# Crystals with the rutile structure compared by density, mean nearest-neighbour distance and lattice parameter c

For 9 crystals with the rutile structure, the density, mean nearest-neighbour distance and lattice parameter c were calculated in UPET at the PET-OMat-S level and are listed below.

| crystal | density (g/cm³) | mean nearest-neighbour distance (Å) | c (Å) |
|---|---|---|---|
| PbO2 | 8.916 | 2.2033 | 3.429 |
| VS2 | 3.629 | 2.3019 | 3.177 |
| RhO2 | 7.030 | 1.9586 | 3.111 |
| SnO2 | 6.606 | 2.0908 | 3.238 |
| MgH2 | 1.426 | 1.9398 | 3.018 |
| SiO2 | 4.131 | 1.7737 | 2.690 |
| CO2 | 2.254 | 1.4686 | 2.157 |
| GeO2 | 5.934 | 1.8987 | 2.904 |
| SnSe2 | 5.283 | 2.6956 | 4.032 |

Lattice parameter c and mean nearest-neighbour distance tend to rise together here, with some exceptions. Compare PbO2 with VS2. The lattice parameter c of PbO2 is larger (3.429 Å against 3.177 Å), yet its mean nearest-neighbour distance (2.2033 Å) is smaller than that of VS2 (2.3019 Å).